Calculated values of the change in volume per atom, density of states near the Fermi level and distance to the site's neighbours are reported for 8 point defects in crystals that contain nickel. The unnamed code was used throughout, with PBE as the method.

| crystal | crystal structure | defect | change in volume (%) | DOS within 0.4 eV of the Fermi level (states/eV per atom) | mean distance to neighbours (Å) |
|---|---|---|---|---|---|
| NiPtIr2Si4 | Pm | Sb-doped, cell of 32 atoms | 2.23 | 0.26 | 2.68 |
| Al7Ni6Ru | P4/mmm | 16.7% Fe | -0.45 | 0.51 | 2.66 |
| In2Ni3Sb2 | Cm | 16.7% Co | -0.25 | 0.55 | 2.65 |
| Co2NiRh | Pmm2 | 25% Ru | 3.44 | 1.33 | 2.59 |
| NiPdSi2 | P2_1/m | 25% Ga | 1.89 | 0.27 | 2.57 |
| NiSb3 | Im-3 | 25% Fe | -1.51 | 0.42 | 2.54 |
| Fe2Ni5 | Immm | 20% Co | -0.07 | 0.95 | 2.50 |
| LuNi2B2C | I4/mmm | Ag-doped, cell of 30 atoms | 2.78 | 0.43 | 2.27 |

For the crystals in the table, the density of states near the Fermi level gives no clear indication of the distance to the site's neighbours. The distance to the site's neighbours ranges from 2.27 Å for Ag-doped LuNi2B2C to 2.68 Å for Sb-doped NiPtIr2Si4.